For 9 crystals of space group P-6m2, the densities were calculated with PBE, using VASP 6.6.1, and are listed below. The column of mean atomic mass is derived from the formula alone.

```
crystal	density (g/cm³)	mean atomic mass (u)
LuHf4O	11.2	151
Pd	11.5	106
AlH6	1.2	5
K3RuW	3.1	80
CuSbSe4	6.0	84
Sb2Te4O	6.1	110
CrSiS	4.2	37
Mg2ZnO3	3.5	27
SmTa3Cl2	7.1	127
```

In the table, the density of Pd (11.5 g/cm³) is the highest, and that of AlH6 (1.2 g/cm³) the lowest. The mean atomic mass and the density tend to rise together: where the mean atomic mass is higher, the density is mostly higher as well. The tendency does not hold for SmTa3Cl2 compared with Pd. Although the mean atomic mass of SmTa3Cl2 is higher, at 127 u against 106 u, its density of 7.1 g/cm³ is lower than the 11.5 g/cm³ of Pd. The comparison of SmTa3Cl2 and Pd is decided by volume per atom. The atoms of SmTa3Cl2 take up 29.85 Å³ each, those of Pd 15.32 Å³. Dividing the mean atomic mass by these volumes gives SmTa3Cl2 the lower density, although its atoms are heavier. PBE tends to overestimate volumes slightly. The resulting densities are therefore slightly underestimated.